The table lists the distance to the site's neighbours, substitution energy, maximum gap near the Fermi level and change in volume per atom of 7 point defects in crystals that contain oxygen, calculated with PBEsol in VASP.

| crystal | crystal structure | defect | mean distance to neighbours (Å) | substitution energy (eV) | max. gap near the Fermi level (eV) | change in volume (%) |
|---|---|---|---|---|---|---|
| LuNbSi2O8 | I-4m2 | Fe-doped, cell of 36 atoms | 1.722 | 5.98 | 0.65 | 1.11 |
| HfSnO4 | Cmmm | Si-doped, cell of 24 atoms | 1.856 | 3.74 | 2.30 | -4.68 |
| CaIn2O4 | spinel | Ag-doped, cell of 28 atoms | 2.211 | 6.90 | 1.21 | -0.53 |
| Zn2Al3GaO8 | R-3m | F-doped, cell of 28 atoms | 2.126 | 1.97 | 3.02 | 2.79 |
| NbNO | P2_1/c | Cl-doped, cell of 24 atoms | 2.380 | 4.45 | 1.51 | 4.04 |
| MgO | wurtzite | Ga-doped, cell of 36 atoms | 1.913 | 3.05 | 3.07 | 1.19 |
| HfSiO4 | I4_1/amd | Nb-doped, cell of 36 atoms | 2.159 | 4.13 | 3.39 | -0.14 |

The substitution energy ranges from 1.97 eV for F-doped Zn2Al3GaO8 to 6.90 eV for Ag-doped CaIn2O4. In most cases, a crystal with a higher substitution energy has a smaller maximum gap near the Fermi level. Nb-doped HfSiO4 has a higher substitution energy than F-doped Zn2Al3GaO8 (4.13 eV against 1.97 eV). Its maximum gap near the Fermi level, at 3.39 eV, is nevertheless larger than the 3.02 eV of F-doped Zn2Al3GaO8.